Table of crystals of space group R32 that contain boron with their mean nearest-neighbour distance and band gap

The table lists the mean nearest-neighbour distance and band gap of 14 crystals of space group R32 that contain boron, calculated with PBEsol in Quantum ESPRESSO 7.5.

| crystal | mean nearest-neighbour distance (Å) | band gap (eV) |
|---|---|---|
| PtRh5B6 | 2.0825 | 0.0 |
| SrAl2B2Se7 | 2.1216 | 1.9 |
| KCd2BO3F2 | 1.8794 | 2.2 |
| SrAl2B2S7 | 1.9894 | 2.4 |
| KZn2BO3F2 | 1.7664 | 3.4 |
| KZn2BCl2O3 | 1.8928 | 3.8 |
| KMg2BO3F2 | 1.7624 | 4.4 |
| LaSc3B4O12 | 1.5349 | 4.4 |
| YSc3B4O12 | 1.5314 | 4.6 |
| SrAl2B2O7 | 1.5500 | 4.7 |
| BaAl2B2O7 | 1.5658 | 4.7 |
| RbBe2BO3F2 | 1.6093 | 6.1 |
| CsBe2BO3F2 | 1.6249 | 6.1 |
| KBe2BO3F2 | 1.5934 | 6.2 |

The band gap ranges from 0.0 eV for PtRh5B6 to 6.2 eV for KBe2BO3F2. As a rule, the mean nearest-neighbour distance is smaller where the band gap is larger. Compare CsBe2BO3F2 with LaSc3B4O12: the band gap is 6.1 eV for CsBe2BO3F2 and 4.4 eV for LaSc3B4O12, while the mean nearest-neighbour distance is 1.6249 Å and 1.5349 Å. So the crystal with the larger band gap here has the larger mean nearest-neighbour distance.

The results do not tell us whether each of these crystals can be made. Some are known only on paper.